The numbers below are calculated, not measured. They give densities of states near the Fermi level for 10 crystals that contain thallium, from PBE runs in GPAW. I didn't relax the structures with the method used here. They had been relaxed with PBEsol beforehand. The mean atomic mass isn't a calculated result. It follows from the formula.

```
crystal             DOS within 0.2 eV of the Fermi level (states/eV per atom)  mean atomic mass (u)
TlSbTe2 (P4/mmm)                                                         0.57                   145
GaTlTe2 (P4/mmm)                                                         0.59                   132
Tl2PBr (P4/mmm)                                                          0.41                   130
TlNi2S2 (I4/mmm)                                                         0.89                    77
LiTlNi2 (P6_3/mmc)                                                       0.61                    82
InTl2Bi3 (P-3m1)                                                         0.54                   192
TlNi2Se2 (I4/mmm)                                                        0.93                    96
Ga2Tl2Bi3Sb (Pm)                                                         0.48                   162
VTl2CS (P-6m2)                                                           0.56                   101
LiTlFe2 (P6_3/mmc)                                                       0.83                    81
```

Crystals with a higher mean atomic mass mostly have a lower density of states near the Fermi level. It's a tendency, not a rule. Compare TlSbTe2 with Tl2PBr. TlSbTe2 has a higher mean atomic mass (145 u against 130 u). Its density of states near the Fermi level, though, is higher: 0.57 states/eV per atom against 0.41 states/eV per atom.